# Calculated lattice parameter b and mean nearest-neighbour distance for crystals of space group C222 that contain silicon

Values of lattice parameter b and mean nearest-neighbour distance for 12 crystals of space group C222 that contain silicon follow. They were calculated with PBE in CP2K 2026.2. The mean atomic mass column comes from the formula alone.

```
crystal      mean atomic mass (u)   b (Å)  mean nearest-neighbour distance (Å)
Si2GeO6                      25.0  9.0834                                 1.64
TiMo2Si6                     45.4  8.0974                                 2.53
Ta2WMoSi8                    72.2  8.6252                                 2.53
Ni2WMoSi8                    51.8  9.0094                                 2.55
Ta2WSi6                      79.4  8.2869                                 2.56
TiTa2Si6                     64.3  8.2986                                 2.57
Hf3VSi8                      67.6  8.7608                                 2.58
Ta2NbSi6                     69.3  8.3337                                 2.58
Ca2AuPd3Si4                  70.9  9.8871                                 2.59
Hf3TaSi8                     78.4  8.8258                                 2.60
Hf3NbSi8                     71.1  8.8301                                 2.61
Hf2TiSi6                     63.7  8.5027                                 2.62
```

At 9.8871 Å, the lattice parameter b of Ca2AuPd3Si4 is the largest lattice parameter b in the table. At 8.0974 Å, that of TiMo2Si6 is the smallest lattice parameter b. Across the table, mean nearest-neighbour distance and lattice parameter b vary without a clear relation. For the 3 crystals that contain titanium, the lattice parameter b averages 8.2996 Å. The remaining crystals average 8.8492 Å.